Results for point defects in crystals that contain tin: distance to the site's neighbours and change in volume per atom

Calculated distance to the site's neighbours and change in volume per atom for 14 point defects in crystals that contain tin are tabulated here. Method: r2SCAN, program: VASP.

| crystal | crystal structure | defect | mean distance to neighbours (Å) | change in volume (%) |
|---|---|---|---|---|
| SnPb5Se6 | P2/m | In-doped, cell of 24 atoms | 2.9832 | -1.387 |
| SiSn | Pmma | 6.25% Sb | 2.7739 | 2.044 |
| Si3Ge3Sn2 | P3m1 | 16.7% As | 2.4756 | 1.595 |
| Ge4SnTe5 | Cm | 20% Bi | 3.1028 | 0.581 |
| Si3Ge5Sn2 | R3m | Sb-doped, cell of 30 atoms | 2.7116 | 2.339 |
| Cu2ZnSnSe4 | I-42m | Na-doped, cell of 32 atoms | 2.7069 | 0.199 |
| NaSnSb | P6_3mc | Se-doped, cell of 24 atoms | 3.1010 | -1.032 |
| SnO2 | P4_2/mnm | Li-doped, cell of 24 atoms | 2.0979 | 0.389 |
| Si4Ge3Sn3 | R3m | 25% P | 2.4986 | 0.260 |
| GeSn2Te2Se | P3m1 | 12.5% Bi | 3.1581 | -0.552 |
| SnTe | rock salt | Pb-doped, cell of 32 atoms | 3.2275 | 0.513 |
| SnAs | rock salt | 3.7% Sb | 2.9811 | 0.888 |
| Si4Ge5Sn3 | P3m1 | 16.7% Al | 2.5026 | -1.774 |
| Si2Ge3Sn5 | R3m | 20% Al | 2.5513 | -4.461 |

Knowing the change in volume per atom of a crystal here says little about its distance to the site's neighbours. Mean distance to the site's neighbours: 3.1628 Å for the 3 crystals that contain tellurium, 2.6712 Å for the rest. Of all entries, Pb-doped SnTe has the largest distance to the site's neighbours at 3.2275 Å, while Li-doped SnO2 has the smallest at 2.0979 Å.